## Mean nearest-neighbour distance and density of crystals that contain palladium

Calculated with SevenNet-l3i5 in SevenNet: mean nearest-neighbour distance and density of 20 crystals that contain palladium. Mean atomic mass is a property of the formula, not a result of these runs.

```
crystal        structure  mean nearest-neighbour distance (Å)  mean atomic mass (u)  density (g/cm³)
Pd2Pt               Cmcm                               2.7753                   136             14.6
Pd3Pt               R-3m                               2.7962                   129             13.8
CuPdPtSn           F-43m                               2.7489                   121             12.6
PdPt3SiGe3            Pm                               2.5020                   117             11.8
AlPd6BBi             P-6                               2.4360                    98             10.7
PdPtSiGe          Pmn2_1                               2.4823                   101             10.4
FePd              P4/mmm                               2.6915                    81              9.7
MnInPd2          Heusler                               2.7803                    96              9.6
AlPd3         Cu3Au type                               2.7689                    87              9.6
Ni5Pd              P-6m2                               2.4827                    67              9.4
Ni2PdPtSiGe3          Pm                               2.3796                    83              9.3
In3Pd2             P-3m1                               2.7825                   111              8.9
SrLaPd4As4          C2/m                               2.7046                    95              7.8
AlPd                Pnma                               2.5872                    67              7.6
Co3PdSi3Ge            R3                               2.3579                    55              7.5
CoNiPd2Si4          P4mm                               2.4023                    55              7.1
PdSi           NiAs type                               2.5229                    67              7.0
CrPdO2              C2/m                               2.0142                    48              6.7
CaPdO2            P4/mmm                               2.1749                    45              5.6
NaAgPdH4           I-4m2                               1.8888                    34              4.8
```

The mean nearest-neighbour distance ranges from 1.8888 Å for NaAgPdH4 to 2.7962 Å for Pd3Pt. Mean atomic mass and mean nearest-neighbour distance tend to rise together. A higher mean atomic mass usually comes with a larger mean nearest-neighbour distance. Against the trend, PdPt3SiGe3 has a higher mean atomic mass than AlPd3, 117 u against 87 u, and a mean nearest-neighbour distance that is smaller, 2.5020 Å against 2.7689 Å. Also against the tendency: AlPd6BBi has a higher mean atomic mass than FePd (98 u and 81 u), while its mean nearest-neighbour distance is smaller (2.4360 Å and 2.6915 Å).